The table below lists the density and volume per atom of 12 crystals that contain magnesium, which I calculated with PBEsol+D3(BJ)+ATM in GPAW 26.7.0. The mean atomic mass did not need a calculation and simply followed from the chemical formula.

| crystal | structure | density (g/cm³) | volume per atom (Å³) | mean atomic mass (u) |
|---|---|---|---|---|
| MgBr2 | CdI2 type | 4.1 | 25.07 | 61.4 |
| MgSe | rock salt | 4.4 | 19.53 | 51.6 |
| MgCdS2 | P4/mmm | 4.6 | 18.17 | 50.2 |
| MgAl2Ge2 | P-3m1 | 3.9 | 18.94 | 44.7 |
| Mg5Ge | F-43m | 2.4 | 22.54 | 32.4 |
| MgS3 | Pmm2 | 2.9 | 17.50 | 30.1 |
| MgS | zinc blende | 2.1 | 22.00 | 28.2 |
| MgS | rock salt | 2.8 | 16.84 | 28.2 |
| MgS | wurtzite | 2.1 | 22.03 | 28.2 |
| MgSi | P4/mmm | 2.7 | 16.28 | 26.2 |
| MgO2 | R-3m | 3.2 | 9.89 | 18.8 |
| MgB2 | P6/mmm | 2.7 | 9.28 | 15.3 |

There was a general tendency for a higher mean atomic mass to go with a larger volume per atom. One exception was MgCdS2: its mean atomic mass was higher than that of MgS (wurtzite) (50.2 u against 28.2 u), yet its volume per atom was smaller (18.17 Å³ against 22.03 Å³). Of all the crystals in the table, MgBr2 came out with the largest volume per atom, 25.07 Å³, while MgB2 came out with the smallest volume per atom, 9.28 Å³.